### Surface energy and mean nearest-neighbour distance for a set of films with (001) faces

The following table gives calculated values for 8 films with (001) faces: the surface energy and mean nearest-neighbour distance, obtained with rigid-ion Morse in LAMMPS 22 Jul 2025.

| crystal | crystal structure | film | surface energy (J/m²) | mean nearest-neighbour distance (Å) |
|---|---|---|---|---|
| GeO2(001) | rutile | 8.7 Å | 2.469 | 1.782 |
| ZnSn2O5(001) | Cmcm | 15.4 Å | 1.998 | 1.965 |
| Mg3Zn2O5(001) | Immm | 7.5 Å | 1.996 | 2.042 |
| ZrO2(001) | I4_1/amd | 13.3 Å | 1.690 | 2.088 |
| SrSnO3(001) | Pnma | 5.8 Å | 1.558 | 2.075 |
| MgTi2O5(001) | Cmcm | 10.1 Å | 1.409 | 1.840 |
| MgZnO2(001) | I4_1/amd | 6.4 Å | 1.064 | 2.085 |
| BaO(001) | rock salt | 8.4 Å | 0.576 | 2.751 |

Crystals with a higher surface energy tend to have a smaller mean nearest-neighbour distance, though not without exception. An exception can be seen in Mg3Zn2O5(001) and MgTi2O5(001). With a surface energy of 1.996 J/m² against 1.409 J/m², Mg3Zn2O5(001) has the higher surface energy, and still its mean nearest-neighbour distance is larger: 2.042 Å against 1.840 Å for MgTi2O5(001). The mean nearest-neighbour distance ranges from 1.782 Å for GeO2(001) to 2.751 Å for BaO(001).